Volume per atom and density calculated for crystals that contain iodine

The table summarizes the volume per atom and density computed for 11 crystals that contain iodine, using the LDA method as implemented in VASP. The values of the mean atomic mass are derived from the composition alone and are not results of the calculations.

\begin{tabular}{lrrr}
\hline
crystal & volume per atom (Å³) & density (g/cm³) & mean atomic mass (u) \\
\hline
CuI (NiAs type) & 21.5 & 7.37 & 95 \\
CuI (Cmcm) & 24.7 & 6.41 & 95 \\
BaSrI4 (P4/mmm) & 41.8 & 4.86 & 122 \\
CuI (P6\_3/mmc) & 26.2 & 6.04 & 95 \\
AgI (wurtzite) & 31.9 & 6.10 & 117 \\
MgI2 (CdI2 type) & 32.1 & 4.80 & 93 \\
Ba2H3I (P-3m1) & 22.0 & 5.09 & 67 \\
FeI2 (CdI2 type) & 27.7 & 6.18 & 103 \\
CsI (CsCl type) & 42.9 & 5.03 & 130 \\
KI (zinc blende) & 56.0 & 2.46 & 83 \\
CsI (rock salt) & 52.1 & 4.14 & 130 \\
\hline
\end{tabular}

With 7.37 g/cm³, the density of CuI (NiAs type) is the highest in the set. The lowest density, 2.46 g/cm³, is calculated for KI. In most cases, the volume per atom is smaller where the density is higher. An exception is provided by FeI2 and Ba2H3I: FeI2 has the higher density (6.18 g/cm³ against 5.09 g/cm³), yet its volume per atom is larger (27.7 Å³ against 22.0 Å³). For FeI2, a larger volume per atom than for Ba2H3I is calculated, yet its density is higher. The reason is the mean atomic mass, 103 u for FeI2 against 67 u for Ba2H3I. Another deviation is observed for CsI (CsCl type) relative to MgI2. The density of CsI (CsCl type) is higher, at 5.03 g/cm³ compared with 4.80 g/cm³, whereas its volume per atom is larger, at 42.9 Å³ compared with 32.1 Å³. CsI (CsCl type) is found to be denser than MgI2, although its volume per atom is larger. This is explained by the heavier atoms of CsI (CsCl type), with a mean atomic mass of 130 u against 93 u. Averaged over the 3 crystals that contain copper, the density amounts to 6.61 g/cm³. The average over the rest of the table is 4.83 g/cm³. Although the densities of Ba2H3I and CsI (CsCl type) are almost equal, at 5.09 g/cm³ and 5.03 g/cm³, their volumes per atom differ markedly, at 22.0 Å³ and 42.9 Å³.